**Results for crystals of space group R-3m: mean nearest-neighbour distance, formation energy and density**

The following table holds mean nearest-neighbour distance, formation energy and density of 7 crystals of space group R-3m, as computed with PET-OMAD-S in UPET 0.3.1. We take the mean atomic mass from the formula, not from the calculations.

```
crystal	mean atomic mass (u)	mean nearest-neighbour distance (Å)	formation energy (eV/atom)	density (g/cm³)
LiGaTe2	83	2.85	-0.469	5.793
ZrTiGe2	71	2.60	-0.666	6.488
MoSiN2	38	2.00	-0.481	7.190
TaV2B6	39	1.93	-0.750	7.829
Ta2VB6	53	1.95	-0.730	10.205
Zn4GaCdOs2	103	2.61	0.320	11.973
Hf2CN	96	2.27	-1.557	13.458
```

We see a general tendency for a higher mean atomic mass to go with a larger mean nearest-neighbour distance. Not every pair follows the pattern. For TaV2B6 and MoSiN2, the mean atomic masses are 39 u and 38 u, so TaV2B6 has the higher mean atomic mass, yet the mean nearest-neighbour distances are 1.93 Å and 2.00 Å, and the mean nearest-neighbour distance of TaV2B6 is the smaller one. The mean nearest-neighbour distance spans from 1.93 Å for TaV2B6 to 2.85 Å for LiGaTe2.